This table holds Grüneisen parameter, basal-plane thermal expansion coefficient at 300 K and maximum zone-centre phonon frequency without LO shift of 11 elemental crystals, all worked out by calculation in UPET with PET-OMAD-S.

\begin{tabular}{lrrr}
\hline
crystal & Grüneisen parameter at 300 K & basal-plane thermal expansion coefficient at 300 K (×10⁻⁶/K) & max. phonon at Γ, no LO shift (cm⁻¹) \\
\hline
As (R-3m) & 1.6 & 0 & 231.9 \\
Ru (hcp) & 2.0 & 4 & 254.3 \\
Rh (R-3m) & 2.3 & 6 & 221.0 \\
Ir (R-3m) & 3.0 & 8 & 183.4 \\
Lu (hcp) & 0.9 & 8 & 112.2 \\
Ir (hcp) & 3.1 & 9 & 202.1 \\
Tc (hcp) & 2.5 & 9 & 191.9 \\
Cu (R-3m) & 2.1 & 15 & 226.6 \\
Ag (P6\_3/mmc) & 2.5 & 21 & 176.1 \\
Pb (hcp) & 3.0 & 36 & 60.8 \\
Na (hcp) & 1.1 & 50 & 135.1 \\
\hline
\end{tabular}

- On the whole, the basal-plane thermal expansion coefficient at 300 K is smaller where the maximum zone-centre phonon frequency without LO shift is higher.
- One exception: Cu has a higher maximum zone-centre phonon frequency without LO shift than Ir (R-3m), 226.6 cm⁻¹ against 183.4 cm⁻¹, but a larger basal-plane thermal expansion coefficient at 300 K, 15 ×10⁻⁶/K against 8 ×10⁻⁶/K.
- The lowest maximum zone-centre phonon frequency without LO shift is that of Pb, 60.8 cm⁻¹. The highest is that of Ru, 254.3 cm⁻¹.